### Band gaps of crystals of space group R-3 that contain oxygen

Calculations with PBE in GPAW 26.7.0 give the band gaps for the 8 crystals of space group R-3 that contain oxygen in the table below. The atomic positions and cell shapes come from an earlier relaxation with PBEsol. The mean atomic mass is not a result of the calculations. It follows directly from the formula of each crystal.

| crystal | band gap (eV) | mean atomic mass (u) |
|---|---|---|
| LiTaO3 | 4.46 | 47 |
| Al3InO6 | 3.74 | 29 |
| HfTa3O8 | 0.00 | 71 |
| Li2NbOsO6 | 0.00 | 39 |
| NaTaO3 | 4.71 | 50 |
| KTaO3 | 4.56 | 54 |
| Ru3WO8 | 0.00 | 51 |
| Ba2LaTaO6 | 3.72 | 69 |

In LiTaO3 4.46 eV, NaTaO3 4.71 eV, KTaO3 4.56 eV, one element moves down its group, but the band gap does not follow a steady rise or fall. We find no clear connection between the mean atomic mass and the band gap of these crystals. NaTaO3 and Ru3WO8 have nearly the same mean atomic mass, 50 u and 51 u, but clearly different band gaps: 4.71 eV and 0.00 eV. With PBE, calculated band gaps usually come out smaller than the measured values.